# Calculated minimum direct gaps of crystals that contain selenium

GPAW 26.7.0 calculations with MS2 provided the minimum direct gaps of the 6 crystals that contain selenium in the table. The structures used here had been relaxed previously with a separate method, r2SCAN+rVV10. The mean atomic mass is not a result of the calculations. It follows from the chemical formula.

```
crystal  structure  mean atomic mass (u)  minimum direct gap (eV)
SnPbSeS      P-6m2                 109.2                      0.9
PtSnSe4       C2/m                 104.9                      1.1
Ge2TeSe     Pmc2_1                  88.0                      0.8
MoSe2     P6_3/mmc                  84.6                      1.4
GeSnSe4      P-3m1                  84.5                      0.7
Ge2SeS      Pmn2_1                  64.1                      1.2
```

No clear relation between the mean atomic mass and the minimum direct gap is apparent in the table. The minimum direct gap is largest for MoSe2, at 1.4 eV, and smallest for GeSnSe4, at 0.7 eV.